Computed gap between filled and empty levels and maximum atomic spin moment of selected point defects in crystals that contain oxygen

Each row of the table is one of 6 point defects in crystals that contain oxygen. The columns give the gap between filled and empty levels and maximum atomic spin moment. All entries were obtained with PBE0+D3(BJ) in the unnamed plane-wave code. The geometries come from a prior relaxation with PBEsol.

| crystal | crystal structure | defect | gap between filled and empty levels (eV) | max. spin moment of an atom (μB) |
|---|---|---|---|---|
| SnSiO4 | Cmmm | Bi-doped, cell of 48 atoms | 1.4 | 0.15 |
| MgZnGe2O6 | R3 | Ag-doped, cell of 40 atoms | 0.0 | 0.45 |
| CaTiO3 | cubic perovskite | Ti-on-Ca antisite, cell of 40 atoms | 2.1 | 1.68 |
| TiO2 | Imma | V-doped, +3% biaxial strain in the (100) plane, cell of 30 atoms | 3.4 | 0.78 |
| GaInO3 | R3c | 25% Zn | 0.0 | 0.20 |
| BaZrO3 | P6_3/mmc | N-doped, cell of 30 atoms | 2.0 | 0.67 |

The gap between filled and empty levels and the maximum atomic spin moment tend to rise together. This holds for most, though not necessarily all, entries. Bi-doped SnSiO4 and Ag-doped MgZnGe2O6 go against this tendency. Bi-doped SnSiO4 has the larger gap between filled and empty levels, 1.4 eV against 0.0 eV. Yet its maximum atomic spin moment is smaller, 0.15 μB against 0.45 μB.